Gap between filled and empty levels and defect formation energy in point defects in crystals that contain molybdenum

Using SIESTA and PBEsol, I worked out the gap between filled and empty levels and defect formation energy of 8 point defects in crystals that contain molybdenum. The results are gathered in the table.

| crystal | crystal structure | defect | gap between filled and empty levels (eV) | defect formation energy (eV) |
|---|---|---|---|---|
| WMoPb2O8 | I-4 | O vacancy (next to 1 W), cell of 23 atoms | 0.978 | 5.28 |
| MoSeS | – | Mo-on-Se antisite, sheet, cell of 36 atoms | 0.223 | 5.00 |
| MoS2 | – | Mo vacancy, sheet, cell of 35 atoms | 0.078 | 4.45 |
| MoTe2 | – | Mo-on-Te antisite, sheet, cell of 36 atoms | 0.226 | 3.81 |
| SrMoSnO6 | P312 | Sn interstitial, cell of 28 atoms | 0.077 | 1.67 |
| W2MoSi6 | C222 | Si vacancy (next to 1 Mo, 5 Si and 4 W), cell of 35 atoms | 0.000 | 1.46 |
| W3MoO12 | P4mm | Mo-on-W antisite (site 3 of 3), cell of 32 atoms | 0.035 | 0.97 |
| WMoO6 | P4mm | Mo-on-W antisite, cell of 32 atoms | 0.020 | 0.96 |

Of all the crystals in the table, the O vacancy in WMoPb2O8 has the largest gap between filled and empty levels, 0.978 eV. The smallest gap between filled and empty levels, 0.000 eV, belongs to the Si vacancy in W2MoSi6. Crystals with a larger gap between filled and empty levels mostly turn out to have a higher defect formation energy as well. The Mo-on-Te antisite in MoTe2 and the Mo-on-Se antisite in MoSeS break the pattern. With 0.226 eV, the Mo-on-Te antisite in MoTe2 has the larger gap between filled and empty levels (against 0.223 eV for the Mo-on-Se antisite in MoSeS), while its defect formation energy of 3.81 eV is lower than the 5.00 eV of the Mo-on-Se antisite in MoSeS. The gap between filled and empty levels barely separates the Mo vacancy in MoS2 (0.078 eV) from the Sn interstitial in SrMoSnO6 (0.077 eV). The defect formation energy does, at 4.45 eV against 1.67 eV.

I treat the defects as neutral and quote their energies for atoms exchanged with the pure elements.